### Calculated Debye temperature, longitudinal speed of sound and shear modulus for crystals that contain silicon

This table lists the Debye temperature, longitudinal speed of sound and shear modulus of 10 crystals that contain silicon. The values were calculated with PET-OMat-S in UPET 0.3.1.

| crystal | elastic Debye temperature (K) | longitudinal speed of sound (km/s) | shear modulus (GPa) |
|---|---|---|---|
| V2Mo2Si7Ge (Cm) | 673.8 | 7.9 | 137.7 |
| CoSi2 (fluorite) | 570.9 | 7.6 | 80.1 |
| Zr2SiC3 (Cm) | 586.4 | 7.3 | 92.4 |
| ZrCo6Si5Ge (P6mm) | 600.8 | 7.2 | 120.7 |
| RuSi (CsCl type) | 531.8 | 6.9 | 117.8 |
| Co2NiRuSi8 (Cm) | 390.8 | 6.4 | 39.3 |
| HfCo6SiGe5 (P6mm) | 461.8 | 5.8 | 97.5 |
| Pt3IrSi4 (Cm) | 347.1 | 4.9 | 81.2 |
| SiSb (rock salt) | 256.4 | 4.3 | 26.0 |
| CdFe6Si (R-3m) | 325.1 | 3.7 | 42.1 |

- Most crystals with a higher Debye temperature also show a higher longitudinal speed of sound. This does not have to hold for every pair.
- One exception can be seen when ZrCo6Si5Ge is compared with CoSi2. ZrCo6Si5Ge has the higher Debye temperature, 600.8 K against 570.9 K. But its longitudinal speed of sound is lower, 7.2 km/s against 7.6 km/s.
- Of all crystals in the table, V2Mo2Si7Ge has the highest longitudinal speed of sound, at 7.9 km/s. CdFe6Si has the lowest longitudinal speed of sound, at 3.7 km/s.